## Calculated density and volume per atom of crystals of space group I4/mmm

Using UPET 0.3.1 with PET-OMat-S, the density and volume per atom were computed for 14 crystals of space group I4/mmm. The table below summarises the results.

```
crystal   density (g/cm³)  volume per atom (Å³)
Ca2Sb                3.49                  32.0
Hf2Si3N5             8.15                  10.4
Zr2Nb2N3             7.53                  12.9
AlCu3                7.31                  12.4
W                   18.46                  16.5
CePd2P2              8.08                  17.1
Co2Si                7.55                  10.7
Zn3In                7.13                  18.1
Be3Ni                4.24                   8.4
Pt3Sb               17.08                  17.2
Ba2GeO4              6.29                  15.5
In2Ag                7.91                  23.6
V7Ru                 7.10                  13.4
SiGe2                4.94                  19.4
```

No crystal in the table exceeded Ca2Sb in volume per atom (32.0 Å³), and none fell below Be3Ni (8.4 Å³). The density and the volume per atom did not appear to be related in any clear way for these crystals. The density was obtained as the mean atomic mass divided by the volume per atom. With the mass in u and the volume in Å³, multiplying by 1.6605 gave the density in g/cm³.